**Table of density and volume per atom for crystals that contain nickel**

The density and volume per atom shown here for 12 crystals that contain nickel are calculated values. The unnamed code was used, with PBE as the method. The mean atomic mass column is obtained from the formula alone, not from the calculations.

| crystal | structure | density (g/cm³) | mean atomic mass (u) | volume per atom (Å³) |
|---|---|---|---|---|
| Sr3Ni | Cu3Au type | 3.6 | 80.4 | 36.6 |
| NiPt4 | I4/m | 18.8 | 167.8 | 14.8 |
| NiPdIrWMo | Cm | 14.4 | 127.4 | 14.7 |
| NiPdIrWMo | I4mm | 14.5 | 127.4 | 14.6 |
| NiO | P4/mmm | 4.6 | 37.3 | 13.5 |
| AlNi3 | Im-3m | 6.3 | 50.8 | 13.3 |
| NiGe | CsCl type | 8.3 | 65.7 | 13.2 |
| TiAl4Ni3 | P4/mmm | 5.2 | 41.5 | 13.2 |
| TiAl6Ni5 | P4/mmm | 5.4 | 41.9 | 12.8 |
| NiOs | P4/mmm | 16.3 | 124.5 | 12.7 |
| AlNi | P4/mmm | 5.9 | 42.8 | 12.1 |
| Ni3Cu | P-6m2 | 8.9 | 59.9 | 11.1 |

Among the listed crystals, the density is highest for NiPt4, at 18.8 g/cm³, and lowest for Sr3Ni, at 3.6 g/cm³. A tendency can be seen for the mean atomic mass to be higher in crystals whose density is higher. This does not hold for every pair. AlNi has a higher density than Sr3Ni (5.9 g/cm³ against 3.6 g/cm³), but a lower mean atomic mass (42.8 u against 80.4 u). Although the atoms of Sr3Ni are heavier on average, Sr3Ni has the lower density. The explanation lies in the volume per atom, which is 36.6 Å³ for Sr3Ni and 12.1 Å³ for AlNi. Density being mass per volume, the extra room more than makes up for the higher mass.